This table covers 8 crystals that contain lithium. For each, the Young's modulus, Debye temperature, effective hole mass and band gap were computed with PBEsol. GPAW was used.

| crystal | structure | Young's modulus (GPa) | elastic Debye temperature (K) | hole mass (mₑ) | band gap (eV) |
|---|---|---|---|---|---|
| Li8I7Cl | Fm-3m | 34 | 206 | 0.636 | 3.6 |
| Li4SeS | R-3m | 70 | 457 | 0.621 | 2.8 |
| SrLiAs | P-6m2 | 69 | 307 | 0.507 | 0.6 |
| SrLi4Se2I2 | P4/mmm | 28 | 191 | 0.668 | 2.0 |
| KLiCdTe2 | I-4m2 | 22 | 144 | 0.355 | 1.4 |
| Li4Zn4As3P | P-43m | 112 | 411 | 0.144 | 0.9 |
| Li2CdCl4 | spinel | 29 | 228 | 1.353 | 3.6 |
| LiAuS2 | Pnnm | 29 | 169 | 1.029 | 0.9 |

The Young's modulus ranges from 22 GPa for KLiCdTe2 to 112 GPa for Li4Zn4As3P. Crystals with a higher Young's modulus mostly have a higher Debye temperature as well. This is a tendency, not a strict rule. Against this tendency, the Debye temperature of Li8I7Cl (206 K) is lower than that of Li2CdCl4 (228 K), although Li8I7Cl has a higher Young's modulus (34 GPa against 29 GPa). The Young's modulus is almost equal for Li4SeS (70 GPa) and SrLiAs (69 GPa). The Debye temperature, however, is 457 K for Li4SeS and 307 K for SrLiAs.

Band gaps calculated with PBEsol are usually smaller than measured ones.